The values in the table below are the density and volume per atom of 17 crystals of three elements, calculated with PET-OMAD-S using UPET 0.3.1. The mean atomic mass in the table is not a result of the calculations but follows directly from the formula.

| crystal | density (g/cm³) | mean atomic mass (u) | volume per atom (Å³) |
|---|---|---|---|
| In3SbP2 (C222) | 5.19 | 88.0 | 28.2 |
| TaNb5P6 (Imm2) | 7.40 | 69.3 | 15.6 |
| Ba3La2S6 (I4/mmm) | 4.12 | 80.2 | 32.3 |
| Zn6TeS5 (P31m) | 4.59 | 56.7 | 20.5 |
| HfTiO4 (Pmmm) | 7.05 | 48.4 | 11.4 |
| Ca2InSb (Amm2) | 4.51 | 79.2 | 29.2 |
| HfAl2Ru (F-43m) | 8.86 | 83.4 | 15.6 |
| NiRhMo6 (Pm-3) | 10.52 | 92.2 | 14.5 |
| Si4SnC (P1) | 3.75 | 40.5 | 18.0 |
| Zn3SeS2 (I-4m2) | 4.64 | 56.5 | 20.2 |
| TiTa5N3 (Cm) | 14.22 | 110.5 | 12.9 |
| LiZnSb (P6_3mc) | 5.44 | 64.7 | 19.7 |
| Al2Ga3P5 (Cm) | 3.43 | 41.8 | 20.3 |
| SrCdO2 (P4/mmm) | 6.49 | 58.0 | 14.8 |
| Na2Cd3Se4 (P-43m) | 4.65 | 77.7 | 27.8 |
| GeSn4C5 (R3m) | 6.49 | 60.8 | 15.5 |
| Zr4HfO10 (R-3m) | 7.24 | 46.9 | 10.8 |

The density tends to move opposite to the volume per atom, in the sense that crystals whose volume per atom is larger mostly have a lower density. An example that does not follow the pattern is In3SbP2, whose volume per atom of 28.2 Å³ exceeds the 18.0 Å³ of Si4SnC, while the density of In3SbP2 (5.19 g/cm³) is higher than that of Si4SnC (3.75 g/cm³). In3SbP2 has the larger volume per atom, yet it is denser than Si4SnC. This follows from its heavier atoms, 88.0 u on average against 40.5 u, since density is simply mean atomic mass over volume per atom. I also found Ca2InSb and Al2Ga3P5 running the other way. The volume per atom of Ca2InSb is larger than that of Al2Ga3P5, 29.2 Å³ versus 20.3 Å³, and yet the density of Ca2InSb is higher, at 4.51 g/cm³ versus 3.43 g/cm³. Although the atoms of Ca2InSb take up more room than those of Al2Ga3P5, Ca2InSb is still denser. The reason is the mean atomic mass: 79.2 u for Ca2InSb against 41.8 u for Al2Ga3P5. Density is mean atomic mass over volume per atom, so the heavier atoms more than make up for the larger volume. TiTa5N3 comes out with the highest density in the table (14.22 g/cm³), and Al2Ga3P5 with the lowest density (3.43 g/cm³).